Crystals of space group Pm: band gaps

For 14 crystals of space group Pm, we calculated the band gaps with HSE06+D3(BJ) in VASP 6.6.1, and the results are collected in the table below. Prior to these calculations, all structures were relaxed with PBE+D3(BJ). Only the mean atomic mass is derived from the formula, not from the calculations.

| crystal | mean atomic mass (u) | band gap (eV) |
|---|---|---|
| Bi4Sb3AsTe6Se6 | 126 | 0.365 |
| In4Te3S | 109 | 0.694 |
| Bi2Sb2Te2Se3S | 119 | 0.893 |
| In4Te2SeS | 103 | 0.955 |
| In4TeSe2S | 97 | 1.001 |
| In4Se3S | 91 | 1.173 |
| GaInSe2 | 86 | 1.221 |
| Ga3InSe4 | 80 | 1.386 |
| Sb4Se3S3 | 82 | 1.389 |
| AlGa3In4Se4S4 | 71 | 1.619 |
| AlInSeS | 63 | 1.860 |
| Al3GaIn4Se4S4 | 66 | 1.864 |
| Al3B5N8 | 15 | 2.670 |
| SbAsF6 | 39 | 5.994 |

At 5.994 eV, the band gap of SbAsF6 is the largest in the table. That of Bi4Sb3AsTe6Se6, 0.365 eV, is the smallest. A larger band gap mostly goes together with a lower mean atomic mass. One departure from this trend involves Bi2Sb2Te2Se3S and In4Te3S: although the band gap of Bi2Sb2Te2Se3S is larger (0.893 eV versus 0.694 eV), its mean atomic mass, 119 u, is higher than that of In4Te3S, 109 u. A mean band gap of 1.248 eV is found for the 11 crystals that contain selenium, and one of 3.119 eV for all others.